Crystals that contain cadmium, with computed elastic constant C44, Fermi velocity and elastic constant C11

The table below lists the elastic constant C44, Fermi velocity and elastic constant C11 of 6 crystals that contain cadmium, as calculated with LDA in CP2K.

```
crystal      structure  C44 (GPa)  mean Fermi velocity (×10⁵ m/s)  C11 (GPa)
AlCd             Fd-3m      11.77                          13.048      55.59
Cd2Ge     antifluorite      11.93                           9.805      75.73
CdSnTeSe        P4/mmm      16.92                           7.106     102.69
CaCd         CsCl type      34.52                           6.979      52.04
Cd2TeS            R-3m      36.62                           5.557     107.10
ScCd         CsCl type      67.39                           3.191     104.29
```

The elastic constant C44 ranges from 11.77 GPa for AlCd to 67.39 GPa for ScCd. If the table is arranged by Fermi velocity, the values of elastic constant C44 are found to run in exactly the opposite order.